Band gaps for crystals of space group Cm

Below are the band gaps of 8 crystals of space group Cm, as calculated using WC in Quantum ESPRESSO 7.5. All structures were first relaxed at the r2SCAN level. Mean atomic mass is included for reference. It is set by the formula and is not a calculated quantity.

```
crystal     band gap (eV)  mean atomic mass (u)
Sc2AlInO6            3.44                  32.8
LaY2Sc3O9            3.27                  39.7
LaYSc3BiO9           3.16                  47.7
Ta2O5                3.09                  63.1
MgCdO2               0.89                  42.2
Ge2Sb2S5             0.19                  61.0
Hf2TaNbWC5           0.00                  87.5
TiTa5N3              0.00                 110.5
```

- Averaged over the 5 crystals that contain oxygen, the band gap is 2.77 eV. For the others the mean is 0.06 eV.
- The data suggest that the mean atomic mass is generally lower for crystals with a larger band gap.
- This does not hold for every pair. LaYSc3BiO9 has the larger band gap (3.16 eV against 0.89 eV for MgCdO2), yet its mean atomic mass is higher: 47.7 u against 42.2 u.

With WC, calculated band gaps tend to fall below measured values.